# Lattice parameter c and elastic constant C33 of crystals of the WC type

Below are 7 crystals of the WC type, each with its lattice parameter c and elastic constant C33 as calculated with CHGNet 0.3.0 in the chgnet package.

| crystal | c (Å) | C33 (GPa) |
|---|---|---|
| WC | 2.8636 | 517.6 |
| WN | 2.9304 | 521.3 |
| CdPd | 4.4214 | 192.6 |
| TaN | 2.9217 | 641.1 |
| CdAg | 4.7718 | 82.7 |
| WP | 3.2420 | 358.7 |
| NbN | 2.8935 | 668.2 |

Crystals with a higher elastic constant C33 mostly have a smaller lattice parameter c. Compare TaN and WC. The elastic constant C33 of TaN is higher, 641.1 GPa against 517.6 GPa, but its lattice parameter c is larger: 2.9217 Å against 2.8636 Å.